Densities of states near the Fermi level of crystals that contain oxygen: calculated values

The table lists the densities of states near the Fermi level of 12 crystals that contain oxygen, as calculated with LDA in GPAW 26.7.0. The structures used here had been relaxed beforehand with r2SCAN. The mean atomic mass in the table is not a result of the calculations but follows from the formula.

<table>
<tr><th>crystal</th><th>structure</th><th>mean atomic mass (u)</th><th>DOS within 0.2 eV of the Fermi level (states/eV per atom)</th></tr>
<tr><td>PtSnO2</td><td>R-3m</td><td>86.45</td><td>0.48</td></tr>
<tr><td>BaSrNb2O6</td><td>P4/mmm</td><td>50.68</td><td>0.26</td></tr>
<tr><td>BiO2</td><td>I4_1/amd</td><td>80.33</td><td>0.26</td></tr>
<tr><td>Sr2MoO4</td><td>I4/mmm</td><td>47.88</td><td>0.37</td></tr>
<tr><td>CdTiO3</td><td>cubic perovskite</td><td>41.65</td><td>0.13</td></tr>
<tr><td>IrO2</td><td>I4_1/amd</td><td>74.74</td><td>0.59</td></tr>
<tr><td>Sr2ZrRuO6</td><td>I4/m</td><td>46.35</td><td>0.31</td></tr>
<tr><td>BaSrTiNbO6</td><td>F-43m</td><td>46.17</td><td>0.21</td></tr>
<tr><td>TlMo2BiO6</td><td>Pmm2</td><td>70.13</td><td>0.31</td></tr>
<tr><td>BaSrHfNbO6</td><td>F-43m</td><td>59.23</td><td>0.22</td></tr>
<tr><td>NbWO5</td><td>I4mm</td><td>50.96</td><td>0.27</td></tr>
<tr><td>Mg2ScPO2</td><td>I4/mmm</td><td>26.09</td><td>0.02</td></tr>
</table>

For IrO2 a density of states near the Fermi level of 0.59 states/eV per atom was obtained, the highest in the set, and for Mg2ScPO2 one of 0.02 states/eV per atom, the lowest. A tendency is seen for the mean atomic mass to rise with the density of states near the Fermi level: a higher density of states near the Fermi level mostly goes with a higher mean atomic mass. One exception is given by Sr2MoO4, whose density of states near the Fermi level (0.37 states/eV per atom) is higher than that of BiO2 (0.26 states/eV per atom) while its mean atomic mass (47.88 u) is lower than that of BiO2 (80.33 u).